Maximum zone-centre phonon frequency without LO shift, formation energy, elastic constant C12 and density in crystals that contain nitrogen

The table lists the calculated maximum zone-centre phonon frequency without LO shift, formation energy, elastic constant C12 and density of 18 crystals that contain nitrogen, obtained with PET-OMat-S in UPET.

```
crystal,structure,"max. phonon at Γ, no LO shift (cm⁻¹)",formation energy (eV/atom),C12 (GPa),density (g/cm³)
ScIn5N6,P-4m2,584.8,-0.24,56,6.14
HfW5N6,P-6m2,616.1,-0.28,254,15.62
ZrW3N4,P3m1,672.7,-0.33,188,11.40
Sc6Cr2CN,Fm-3m,478.4,-0.33,69,3.69
Ti2Ru2CN,I-4m2,600.4,-0.38,132,7.55
Cr2WN3,P-6m2,540.4,-0.45,86,10.12
GaB4PN4,R3m,1184.4,-0.49,137,4.09
TaMoN2,P3m1,660.8,-0.49,191,10.07
CrMo5N6,P-3m1,559.6,-0.50,165,8.70
Ta2CrN3,P-6,653.1,-0.77,218,11.81
Ta2Nb3CN4,I4/mmm,679.8,-0.88,308,10.61
LaAl7N8,P4/mmm,883.3,-0.94,6,4.49
HfMoN2,P-6,674.2,-1.05,222,10.80
TiCrN2,P4/mmm,506.8,-1.10,169,5.74
ZrV6N7,R-3,667.1,-1.12,166,6.27
TiTaNb2N4,P4mm,584.6,-1.16,284,9.15
Zr5SnN8,F-43m,736.7,-1.31,146,5.92
Hf2Ti2NbN5,I4mm,616.0,-1.62,210,9.42
```

Elastic constant C12 and density tend to rise together, a higher elastic constant C12 mostly going with a higher density. The tendency does not hold for TiCrN2 and Cr2WN3: the elastic constant C12 of TiCrN2 is higher (169 GPa against 86 GPa), while its density is lower (5.74 g/cm³ against 10.12 g/cm³). Of the crystals listed, Ta2Nb3CN4 has the highest elastic constant C12 (308 GPa) and LaAl7N8 the lowest elastic constant C12 (6 GPa).